# Calculated defect formation energy and maximum shift of a host atom of point defects in crystals that contain zirconium

For this exercise we take 10 point defects in crystals that contain zirconium and tabulate their defect formation energy and maximum shift of a host atom. Every value was calculated with PET-OMAD-S, using UPET.

```
crystal     crystal structure                                               defect  defect formation energy (eV)  max. shift of a host atom (Å)
Zr3CN2                 I4/mmm   Zr vacancy (next to 4 C and 2 N), cell of 29 atoms                         6.127                            0.1
SrZrAs2                  R-3m                         Sr vacancy, cell of 27 atoms                         4.023                            0.1
Zr2Hf3N5                 C2/m  N vacancy (next to 3 Hf and 3 Zr), cell of 29 atoms                         3.330                            0.1
ZrHf4N5                  R-3m            N vacancy (site 3 of 3), cell of 29 atoms                         3.252                            0.1
Zr2CN                  P4/mmm                     N interstitial, cell of 33 atoms                         2.712                            0.2
ZrHfTa2Si4               Pmm2                         Hf vacancy, cell of 31 atoms                         2.464                            0.1
ZrHf7C8                P4/mmm                     N interstitial, cell of 33 atoms                         2.183                            0.6
ZrAg                   P4/nmm                         Ag vacancy, cell of 31 atoms                         1.003                            0.1
ZrTiC2                   R-3m                  Ti-on-Zr antisite, cell of 28 atoms                         0.136                            0.1
ZrTi3Si8                 Amm2    Zr-on-Ti antisite (site 1 of 2), cell of 36 atoms                        -0.024                            0.1
```

Setting the defect formation energy against the maximum shift of a host atom, we find no consistent pattern in these crystals. Looking down the defect formation energy column, the values run from -0.024 eV for the Zr-on-Ti antisite in ZrTi3Si8 up to 6.127 eV for the Zr vacancy in Zr3CN2.